We ran PBEsol calculations in VASP for 11 crystals of space group Fm-3m that contain iridium and report their density of states near the Fermi level, lattice parameter a and formation energy in the following table. The mean atomic mass is not a result of the calculations. It follows directly from the formula.

```json
[
  {"crystal": "SrCa2IrO6", "DOS within 0.2 eV of the Fermi level (states/eV per atom)": 0.54, "a (Å)": 8.3627, "mean atomic mass (u)": 45.60, "formation energy (eV/atom)": -1.877},
  {"crystal": "SrCd2IrO6", "DOS within 0.2 eV of the Fermi level (states/eV per atom)": 0.44, "a (Å)": 8.3780, "mean atomic mass (u)": 60.07, "formation energy (eV/atom)": -0.960},
  {"crystal": "Cs2IrCl6", "DOS within 0.2 eV of the Fermi level (states/eV per atom)": 0.74, "a (Å)": 10.1305, "mean atomic mass (u)": 74.53, "formation energy (eV/atom)": -1.293},
  {"crystal": "SrIrPb2O6", "DOS within 0.2 eV of the Fermi level (states/eV per atom)": 0.59, "a (Å)": 8.4294, "mean atomic mass (u)": 79.02, "formation energy (eV/atom)": -1.256},
  {"crystal": "HfTiIr6", "DOS within 0.2 eV of the Fermi level (states/eV per atom)": 0.73, "a (Å)": 7.7594, "mean atomic mass (u)": 172.46, "formation energy (eV/atom)": -0.756},
  {"crystal": "HfVIr6", "DOS within 0.2 eV of the Fermi level (states/eV per atom)": 0.53, "a (Å)": 7.7206, "mean atomic mass (u)": 172.84, "formation energy (eV/atom)": -0.631},
  {"crystal": "HfFeIr6", "DOS within 0.2 eV of the Fermi level (states/eV per atom)": 1.06, "a (Å)": 7.7086, "mean atomic mass (u)": 173.46, "formation energy (eV/atom)": -0.345},
  {"crystal": "TiIr7", "DOS within 0.2 eV of the Fermi level (states/eV per atom)": 0.62, "a (Å)": 7.6663, "mean atomic mass (u)": 174.18, "formation energy (eV/atom)": -0.382},
  {"crystal": "HfNbIr6", "DOS within 0.2 eV of the Fermi level (states/eV per atom)": 0.53, "a (Å)": 7.8013, "mean atomic mass (u)": 178.09, "formation energy (eV/atom)": -0.732},
  {"crystal": "Ir7Sb", "DOS within 0.2 eV of the Fermi level (states/eV per atom)": 0.78, "a (Å)": 7.7782, "mean atomic mass (u)": 183.41, "formation energy (eV/atom)": 0.069},
  {"crystal": "HfTaIr6", "DOS within 0.2 eV of the Fermi level (states/eV per atom)": 0.52, "a (Å)": 7.8034, "mean atomic mass (u)": 189.09, "formation energy (eV/atom)": -0.764}
]
```

In most cases, the crystal with the larger lattice parameter a has the lower formation energy. An example that does not fit is SrIrPb2O6, whose lattice parameter a (8.4294 Å) is larger than that of SrCa2IrO6 (8.3627 Å), although its formation energy (−1.256 eV/atom) is higher than that of SrCa2IrO6 (−1.877 eV/atom). For HfVIr6 7.7206 Å, HfNbIr6 7.8013 Å, HfTaIr6 7.8034 Å, where one element moves down a group, the lattice parameter a rises at every step.